The table lists the formation energy, band gap and mean nearest-neighbour distance of 10 crystals of space group Cm that contain oxygen, calculated with PBEsol in the unnamed code. The mean atomic mass is not a calculated result. It follows from the formula.

```json
[
  {"crystal": "ScAlO3", "formation energy (eV/atom)": -3.22, "band gap (eV)": 3.19, "mean nearest-neighbour distance (Å)": 1.891, "mean atomic mass (u)": 24.0},
  {"crystal": "ScGa3O6", "formation energy (eV/atom)": -2.28, "band gap (eV)": 2.78, "mean nearest-neighbour distance (Å)": 1.921, "mean atomic mass (u)": 35.0},
  {"crystal": "MgZn4S2O3", "formation energy (eV/atom)": -1.35, "band gap (eV)": 0.80, "mean nearest-neighbour distance (Å)": 2.047, "mean atomic mass (u)": 39.8},
  {"crystal": "ZrHfTi2O8", "formation energy (eV/atom)": -3.30, "band gap (eV)": 3.37, "mean nearest-neighbour distance (Å)": 1.905, "mean atomic mass (u)": 41.1},
  {"crystal": "Sc2In4O9", "formation energy (eV/atom)": -2.22, "band gap (eV)": 1.79, "mean nearest-neighbour distance (Å)": 2.121, "mean atomic mass (u)": 46.2},
  {"crystal": "W3Ge2SnO15", "formation energy (eV/atom)": -1.84, "band gap (eV)": 1.95, "mean nearest-neighbour distance (Å)": 1.869, "mean atomic mass (u)": 50.3},
  {"crystal": "Ca2GeSn3O6", "formation energy (eV/atom)": -1.78, "band gap (eV)": 1.57, "mean nearest-neighbour distance (Å)": 2.110, "mean atomic mass (u)": 50.4},
  {"crystal": "NaLaZrHfO6", "formation energy (eV/atom)": -3.26, "band gap (eV)": 3.94, "mean nearest-neighbour distance (Å)": 2.132, "mean atomic mass (u)": 52.8},
  {"crystal": "La4C4S3O", "formation energy (eV/atom)": -1.24, "band gap (eV)": 1.85, "mean nearest-neighbour distance (Å)": 2.148, "mean atomic mass (u)": 59.7},
  {"crystal": "In3Hg5O4", "formation energy (eV/atom)": -0.27, "band gap (eV)": 0.00, "mean nearest-neighbour distance (Å)": 2.194, "mean atomic mass (u)": 117.6}
]
```

Of all entries, In3Hg5O4 has the largest mean nearest-neighbour distance and W3Ge2SnO15 the smallest: 2.194 Å and 1.869 Å. Crystals with a larger mean nearest-neighbour distance mostly have a higher mean atomic mass as well. Counterexample: ScGa3O6 and W3Ge2SnO15. Mean nearest-neighbour distance: 1.921 Å and 1.869 Å. Mean atomic mass: 35.0 u and 50.3 u. So ScGa3O6 has the larger mean nearest-neighbour distance and yet the lower mean atomic mass.

Measured band gaps are usually larger than those calculated with PBEsol.